**Calculated density and volume per atom of crystals that contain tungsten**

This table collects calculated density and volume per atom for 9 crystals that contain tungsten, obtained with GFN1-xTB in tblite. The mean atomic mass requires no calculation beyond the formula itself.

```
crystal,mean atomic mass (u),density (g/cm³),volume per atom (Å³)
NbW7 (Cmmm),172,16.91,16.938
TiW7 (Cmmm),167,16.56,16.728
W2Se3S (P3m1),106,9.62,18.319
W4Se3S5 (P3m1),94,8.88,17.644
W2MoSe3S3 (Cm),89,8.15,18.032
W2Mo2Se5S3 (P3m1),88,7.89,18.430
W2Mo2Se3S5 (Cm),80,7.36,17.984
W3MoS8 (Pmm2),75,7.29,17.158
WMoS4 (P-3m1),68,6.53,17.290
```

The volume per atom does not follow the mean atomic mass in any clear way here. A mean volume per atom of 18.082 Å³ holds for the 5 crystals that contain selenium, and a mean of 17.029 Å³ for all others.